### Substitution energy, distance to the site's neighbours and change in volume per atom across a set of carbon-doped crystals

This section collects the substitution energy, distance to the site's neighbours and change in volume per atom of 14 carbon-doped crystals. Every value was obtained from PET-MAD-S 1.6 calculations carried out in UPET 0.3.1.

```
crystal     crystal structure                                                               defect  substitution energy (eV)  mean distance to neighbours (Å)  change in volume (%)
Bi2Se                I4_1/amd                                            C-doped, cell of 24 atoms                      4.05                           2.3493                 −2.79
MgCuAs                 P4/nmm                                            C-doped, cell of 24 atoms                      3.30                           2.4307                 −3.88
In3AsPN                  P3m1                                            C-doped, cell of 24 atoms                      2.64                           2.1865                 −3.72
La2TiMoN4               P-6m2                                            C-doped, cell of 32 atoms                      2.51                           2.3682                  0.58
ZrN                 NiAs type  C-doped, +0.8% biaxial strain in the (0001) plane, cell of 36 atoms                      2.01                           2.3032                  0.09
Si2Ge                   P-3m1                                            C-doped, cell of 24 atoms                      1.76                           2.0394                 −5.51
Mn2B                   I4/mcm                                            C-doped, cell of 24 atoms                      1.74                           2.1250                 −0.73
TiN                 rock salt                                            C-doped, cell of 32 atoms                      1.58                           2.0946                  0.53
WB3                      R-3m                                            C-doped, cell of 32 atoms                      1.49                           1.6463                 −0.34
Zr2NbN3                 P-3m1                                            C-doped, cell of 24 atoms                      1.47                           2.2954                  0.44
Si6Ge                     R3m                                            C-doped, cell of 42 atoms                      1.19                           1.9918                 −3.27
Li3Zr2Ir3B                R3m                                            C-doped, cell of 36 atoms                      1.00                           2.0464                 −0.59
W2MoN3                    R32                                            C-doped, cell of 24 atoms                      0.01                           2.1811                  0.41
MgB2                   P6/mmm                                            C-doped, cell of 72 atoms                     −0.11                           1.6861                 −0.45
```

On the whole, the distance to the site's neighbours follows the substitution energy, with crystals of higher substitution energy mostly showing a larger distance to the site's neighbours. Comparing C-doped Si2Ge with C-doped Zr2NbN3 shows a departure from the tendency: C-doped Si2Ge has the higher substitution energy (1.76 eV versus 1.47 eV) but the smaller distance to the site's neighbours (2.0394 Å versus 2.2954 Å). The two ends of the range in substitution energy are marked by C-doped Bi2Se, with 4.05 eV, and by C-doped MgB2, with −0.11 eV.

The defects are neutral, and their energies refer to atoms exchanged with the pure elements.